**Work function and density of states near the Fermi level for a set of films with (101) faces**

The table lists the work function and density of states near the Fermi level of 10 films with (101) faces, calculated with r2SCAN in GPAW. The geometry of each crystal was taken from a previous relaxation with PBEsol.

| crystal | crystal structure | film | work function (eV) | DOS within 0.2 eV of the Fermi level (states/eV per atom) |
|---|---|---|---|---|
| Sc2Sb(101) | – | 7 Å, Sc at the surface | 2.5 | 1.1 |
| TlNi2S2(101) | I4/mmm | 7.1 Å | 4.9 | 0.9 |
| Ta2Si(101) | I4/mcm | 9.7 Å | 4.0 | 0.8 |
| CuO(101) | P4_2/mmc | 5.0 Å | 5.6 | 0.6 |
| Al4CuRh(101) | – | 8 Å, Rh at the surface | 4.7 | 0.4 |
| TaP4(101) | P4/mmm | 5.4 Å | 4.7 | 0.4 |
| Al4CuPt(101) | P4/mmm | 13.4 Å | 4.3 | 0.4 |
| ScCuSb(101) | – | 7 Å, Cu at the surface | 4.3 | 0.3 |
| PtGe4(101) | P4/nbm | 7.6 Å | 4.5 | 0.3 |
| Pt2Si(101) | I4/mmm | 9.8 Å | 5.0 | 0.3 |

Of the crystals in the table, CuO(101) has the largest work function (5.6 eV) and Sc2Sb(101) has the smallest work function (2.5 eV). Comparing the work function with the density of states near the Fermi level, no clear pattern appears in these data.